What follows is a table of 11 crystals with the half-Heusler structure. The lattice parameter a and band gap in it were calculated at the PBE+D3(BJ) level with CP2K. The mean atomic mass column needs no calculation at all, since the formula fixes it.

```
crystal  a (Å)  band gap (eV)  mean atomic mass (u)
CaHF     5.426          4.660                 20.03
LiAgS    5.891          0.597                 48.96
LiMgSn   6.375          0.000                 49.98
MgAuSn   6.460          0.000                113.33
LiAgSe   6.139          0.281                 64.59
LiAgTe   6.508          0.802                 80.80
LiHgP    6.070          0.000                 79.50
MgCuSn   6.205          0.000                 68.85
LiZnAs   5.873          0.749                 49.08
ZnInAs   6.560          0.000                 85.04
LiAgO    5.323          0.000                 43.60
```

Looking down the columns, crystals with a higher mean atomic mass usually also show a larger lattice parameter a. LiHgP and LiMgSn go against the trend. The mean atomic mass is higher for LiHgP (79.50 u versus 49.98 u), but the lattice parameter a of LiHgP (6.070 Å) is smaller than that of LiMgSn (6.375 Å).